Calculated volume per atom, minimum optical phonon frequency and maximum zone-centre phonon frequency without LO shift, crystals that contain oxygen

We calculate volume per atom, minimum optical phonon frequency and maximum zone-centre phonon frequency without LO shift for 15 crystals that contain oxygen with MACE-MPA-0, running MACE, and list the results below. Unlike the other columns, the mean atomic mass is read off the formula rather than computed.

```
crystal     structure  volume per atom (Å³)  mean atomic mass (u)  min. optical phonon at Γ (cm⁻¹)  max. phonon at Γ, no LO shift (cm⁻¹)
CaCO3             R3m                12.096                    20                             -125                                1414.0
Li2ScInO4       P-3m1                13.438                    30                             -132                                 856.4
LiAgSO4          P6_3                13.426                    30                             -105                                1122.7
ZrSiO4           C2/m                12.512                    31                             -220                                1004.3
Ca2TiRuO6        Pmm2                12.086                    33                               39                                 715.5
ZrGe3O8          P2/m                10.597                    36                              125                                 751.0
Ru3O8            Cmmm                11.217                    39                               77                                 740.3
KCu4O3         P4/mmm                13.938                    43                             -168                                 353.1
TiSnS2O2         Cmmm                16.047                    44                             -255                                 591.9
VWO5             I4mm                17.460                    45                             -277                                 914.2
RbCaHfNbO6      F-43m                13.799                    49                             -171                                 840.6
CrReO4           Immm                10.813                    50                              121                                 817.2
GaAgO2       P6_3/mmc                12.551                    52                               48                                 630.3
Sr2ZrHfO6        I4/m                14.182                    54                              -85                                 775.0
Nb2SnPb3O9     P4/mmm                14.007                    71                              -66                                 601.1
```

Among these crystals, VWO5 shows the largest volume per atom (17.460 Å³), while ZrGe3O8 shows the smallest (10.597 Å³). The volume per atom and the minimum optical phonon frequency tend to move in opposite directions: a larger volume per atom usually comes with a lower minimum optical phonon frequency.

Sr2ZrHfO6 and ZrSiO4 do not fit the tendency. With the larger volume per atom (14.182 Å³ against 12.512 Å³), Sr2ZrHfO6 still has the higher minimum optical phonon frequency (-85 cm⁻¹ against -220 cm⁻¹). ZrSiO4 and GaAgO2 have nearly the same volume per atom (12.512 Å³ and 12.551 Å³), but their minimum optical phonon frequency differs clearly: -220 cm⁻¹ against 48 cm⁻¹.

We write imaginary phonon frequencies as negative values in the table. A structure with one of them is not stable in this form. These results do not settle whether all the crystals can be made. A few of them exist only on paper.